Values of shear modulus, density, maximum zone-centre phonon frequency without LO shift and longitudinal speed of sound for 17 crystals that contain oxygen are given below. They were calculated with SevenNet at the SevenNet-l3i5 level.

| crystal | structure | shear modulus (GPa) | density (g/cm³) | max. phonon at Γ, no LO shift (cm⁻¹) | longitudinal speed of sound (km/s) |
|---|---|---|---|---|---|
| Ca3MgO | Pm-3m | 20.19 | 2.095 | 230.64 | 5.254 |
| CdO | rock salt | 41.89 | 7.778 | 239.62 | 4.844 |
| NbPbO3 | cubic perovskite | 61.86 | 8.287 | 470.93 | 5.470 |
| HgGeSnO | R3m | 11.28 | 6.885 | 535.21 | 2.905 |
| CdCoO3 | C2/c | 16.57 | 6.266 | 568.09 | 4.708 |
| La3TiO6 | P-62m | 16.87 | 4.532 | 578.30 | 4.870 |
| Ba3HfNb2O9 | P4/mmm | 80.24 | 7.008 | 621.82 | 6.197 |
| Zr2HfNbO8 | Amm2 | 37.32 | 7.002 | 648.91 | 5.498 |
| ScAlGa2O6 | R3 | 84.61 | 5.038 | 659.42 | 7.790 |
| Ca2ZrSnO6 | Pm | 43.42 | 4.493 | 720.05 | 6.219 |
| Sr2ZrHfO6 | P4mm | 65.92 | 6.172 | 745.10 | 6.139 |
| Li6NbAsO8 | P2 | 49.01 | 3.768 | 761.42 | 6.364 |
| Si2As2O | Cmc2_1 | 23.38 | 3.662 | 786.53 | 4.090 |
| ZrGeO4 | P2_1/m | 42.94 | 5.263 | 831.31 | 5.277 |
| Mg2SiGeO6 | Cc | 51.82 | 3.468 | 977.39 | 6.897 |
| BaGa2Si2O8 | P-3 | 31.37 | 3.745 | 1102.56 | 5.682 |
| BaCNClO | P2_1/m | 13.61 | 3.520 | 2235.82 | 3.680 |

A higher longitudinal speed of sound tends to go with a higher shear modulus. This is a tendency, not a strict rule. Ca2ZrSnO6 and NbPbO3 go against this tendency. Ca2ZrSnO6 has the higher longitudinal speed of sound of the two (6.219 km/s against 5.470 km/s). Yet its shear modulus is lower: 43.42 GPa against 61.86 GPa. With 6.197 km/s and 6.219 km/s, the longitudinal speeds of sound of Ba3HfNb2O9 and Ca2ZrSnO6 nearly match. Their shear moduli, 80.24 GPa and 43.42 GPa, do not. Calculations of this kind do not show whether all of these crystals can be made. Some exist only on paper.